# Computed minimum direct gaps of crystals that contain sulfur

We calculated the minimum direct gaps of 8 crystals that contain sulfur with HSE06@PBE. The calculations were run in GPAW, and the results are collected in the table below. The crystal structures were relaxed beforehand with rev-vdW-DF2, a different method from the one used for the values here. The mean atomic mass is not a result of the calculations. It follows directly from the chemical formula.

| crystal | minimum direct gap (eV) | mean atomic mass (u) |
|---|---|---|
| GeSnBi4S8 (C2/m) | 1.04 | 91.7 |
| Pb4TeSeS2 (Pm) | 0.72 | 137.4 |
| Zr2SeS3 (P3m1) | 2.11 | 59.6 |
| Sn6SeS5 (Amm2) | 0.53 | 79.3 |
| Pb3SO6 (P2_1/m) | 3.84 | 75.0 |
| MgIn2S4 (P6_3mc) | 1.51 | 54.6 |
| CdSnS2 (R3m) | 1.42 | 73.8 |
| Pb8Te2Se3S3 (Pm) | 0.62 | 140.4 |

The largest minimum direct gap in the table belongs to Pb3SO6 (3.84 eV). The smallest minimum direct gap belongs to Sn6SeS5 (0.53 eV). Broadly, the minimum direct gap moves against the mean atomic mass: a higher mean atomic mass mostly goes with a smaller minimum direct gap. One exception is Pb4TeSeS2. Its mean atomic mass is higher than that of Sn6SeS5 (137.4 u against 79.3 u), yet its minimum direct gap is larger (0.72 eV against 0.53 eV). A similar mean atomic mass does not guarantee a similar minimum direct gap. For Pb3SO6 and CdSnS2 the mean atomic mass is 75.0 u and 73.8 u, while the minimum direct gap is 3.84 eV and 1.42 eV.